Crystals that contain silicon: densities of states near the Fermi level

Calculations with SCAN in VASP 6.6.1 give the densities of states near the Fermi level of 18 crystals that contain silicon, collected in the table below. The atoms sit where a prior relaxation with LDA placed them. Mean atomic mass comes straight from the formula rather than from the calculations.

```
crystal	DOS within 0.2 eV of the Fermi level (states/eV per atom)	mean atomic mass (u)
TiSi (Cmmm)	0.49	38.0
Ti3Co3Si2Ge (P-62m)	0.65	49.9
HfTa3Si4 (Pmm2)	0.37	104.2
Ti3NbSi4 (Pmmm)	0.51	43.6
Ni3PdSiGe3 (Pm)	0.29	66.1
Si2GeSn (Pmma)	0.09	61.9
NiPtSi2 (Pmn2_1)	0.26	77.5
Ti3Ir3Si2Ge (P-62m)	0.56	94.3
NbSiO4 (I-4m2)	0.53	30.8
HfSi (Cmmm)	0.40	103.3
Ti3Pd3Si2Ge (P-62m)	0.48	65.7
Co2NiSi6 (Immm)	0.20	38.3
NiIr2Si6 (Immm)	0.24	68.0
Pd2Pt2Si3Ge (Pm)	0.23	95.0
SiC (Imm2)	0.18	20.0
HfWSi4 (F222)	0.25	79.1
Al4SiC2 (R3m)	0.38	22.9
VWSi4 (F222)	0.47	57.9
```

- No clear pattern links density of states near the Fermi level and mean atomic mass among these crystals.
- Split the table in two. The 5 crystals that contain titanium average 0.54 states/eV per atom in density of states near the Fermi level, the remainder 0.30 states/eV per atom.
- Looking at density of states near the Fermi level alone, Ti3Co3Si2Ge leads with 0.65 states/eV per atom, and Si2GeSn trails with 0.09 states/eV per atom.